# Crystals that contain tungsten and their calculated minimum optical phonon frequency and volume per atom

The table below lists 15 crystals that contain tungsten with their minimum optical phonon frequency and volume per atom. All of these values come from MACE-MPA-0 calculations run in MACE 0.3.16.

```
crystal    structure  min. optical phonon at Γ (cm⁻¹)  volume per atom (Å³)
WMoN2       P6_3/mmc                            86.10                 9.919
Hf5WN6        P4/mmm                            32.60                11.442
HfWO4             Pc                            84.09                11.736
NiWPb2O6        I4/m                           -56.57                13.106
CoIrRuW         Pmmm                           113.55                13.639
Ta2WMoSi8       C222                            95.20                13.872
CoNiWSi6        P3m1                            80.66                13.881
Al5NiW2       P4/mmm                            84.06                14.258
PtWMoSi3        Amm2                            72.10                14.296
WMoO6           Pmma                          -225.48                14.582
WSiO5           I4mm                          -191.91                15.298
PtRuW6        P4/mmm                            31.29                15.639
TaNbW3          I4mm                            92.61                16.836
NbW             Cmme                            83.90                17.083
TaNb2W2       I4/mmm                            86.20                17.318
```

The volume per atom spans from 9.919 Å³ for WMoN2 up to 17.318 Å³ for TaNb2W2. Knowing the volume per atom of a crystal here doesn't let you guess its minimum optical phonon frequency. There is no clear pattern between them. A quick split helps here: the 3 crystals that contain niobium come to 17.079 Å³ in mean volume per atom, the others to 13.472 Å³. A quick reading rule for phonon tables like this one is that negative means imaginary. An imaginary frequency, in turn, means the structure is not stable in the form we gave it.